Below are calculated density of states near the Fermi level and Debye temperature for 6 crystals of three elements. The method throughout is PBEsol, and the code is VASP.

| crystal | structure | DOS within 0.2 eV of the Fermi level (states/eV per atom) | elastic Debye temperature (K) |
|---|---|---|---|
| In4NiAg | P4/mmm | 0.37 | 222.8 |
| Ta2CoNi | Pmmm | 0.99 | 280.8 |
| Mo2AsP | P-6m2 | 0.43 | 529.7 |
| Cr6InSi | Pm-3 | 0.62 | 559.2 |
| BaVO3 | cubic perovskite | 0.34 | 617.9 |
| ZrV2C3 | I4/mmm | 0.56 | 823.6 |

Knowing the Debye temperature of a crystal here does not tell you much about its density of states near the Fermi level. The highest density of states near the Fermi level belongs to Ta2CoNi, with 0.99 states/eV per atom, and the lowest density of states near the Fermi level to BaVO3, with 0.34 states/eV per atom.